**Computed ionisation energy, minimum direct gap and electron affinity for films with (110) faces**

The ionisation energy, minimum direct gap and electron affinity of 8 films with (110) faces are given below. Each value is a calculated result. The calculations used HSE06@PBE in GPAW. The geometry of each crystal was first relaxed with PBEsol.

| crystal | crystal structure | film | ionisation energy (eV) | minimum direct gap (eV) | electron affinity (eV) |
|---|---|---|---|---|---|
| GaP(110) | zinc blende | 9.6 Å | 5.8 | 2.377 | 4.2 |
| InAlN2(110) | I-42d | 6.6 Å | 6.1 | 2.413 | 4.0 |
| ZnCdTe2(110) | I-42d | 6.7 Å | 5.7 | 2.404 | 3.4 |
| SrPbF4(110) | – | 8 Å, Pb at the surface | 7.2 | 6.573 | 1.5 |
| AlN(110) | zinc blende | 6.2 Å | 6.7 | 3.959 | 3.0 |
| BPC2(110) | – | 11 Å, B at the surface | 5.2 | 0.806 | 4.4 |
| MgSiAs2(110) | I-42d | 12.6 Å | 5.7 | 1.643 | 4.0 |
| LiCl(110) | rock salt | 12.6 Å | 7.7 | 6.373 | 1.3 |

The largest electron affinity belongs to BPC2(110), with 4.4 eV. The smallest belongs to LiCl(110), with 1.3 eV. Crystals with a larger minimum direct gap mostly have a smaller electron affinity. This is a tendency, not a strict rule. An exception: GaP(110) has a minimum direct gap of 2.377 eV, above the 1.643 eV of MgSiAs2(110). Its electron affinity, 4.2 eV, is larger than the 4.0 eV of MgSiAs2(110).